### Bismuth-doped crystals compared by distance to the site's neighbours and substitution energy

Calculations with r2SCAN in the unnamed plane-wave code provide the distance to the site's neighbours and substitution energy of the 11 bismuth-doped crystals shown in the table below.

\begin{tabular}{lrrrr}
\hline
crystal & crystal structure & defect & mean distance to neighbours (Å) & substitution energy (eV) \\
\hline
Ba3ZrHf2O9 & P4/mmm & Bi-doped, cell of 30 atoms & 2.213 & 9.1 \\
ZrO2 & rutile & Bi-doped, cell of 24 atoms & 2.217 & 8.5 \\
Mg2ZnCdO4 & Pmm2 & Bi-doped, cell of 32 atoms & 2.403 & 3.6 \\
NbW2S6 & – & Bi-doped, sheet, cell of 45 atoms & 2.960 & 2.6 \\
Sn3Se5S & – & Bi-doped, sheet, cell of 27 atoms & 2.992 & 2.0 \\
Hf3TiTe8 & – & Bi-doped, sheet, cell of 36 atoms & 2.975 & 1.9 \\
GeSe2 & I-42d & Bi-doped, cell of 48 atoms & 2.728 & 1.2 \\
Ag2HgSnTe2Se2 & Fmm2 & Bi-doped, cell of 32 atoms & 2.893 & 0.5 \\
SrCuO2 & P4/mmm & Bi-doped, cell of 32 atoms & 2.176 & 0.5 \\
CaRu4Sn6 & I-42m & Bi-doped, cell of 33 atoms & 2.709 & 0.2 \\
Cs2TeCl6 & Fm-3m & Bi-doped, cell of 36 atoms & 2.640 & -0.6 \\
\hline
\end{tabular}

- Bi-doped Ba3ZrHf2O9 stands at the upper end of the range, with a substitution energy of 9.1 eV, and Bi-doped Cs2TeCl6 at the lower end, with -0.6 eV.
- Comparing the substitution energy with the distance to the site's neighbours across the table reveals no consistent pattern.
- The mean substitution energy is 5.4 eV among the 4 crystals that contain oxygen and 1.1 eV among those that do not.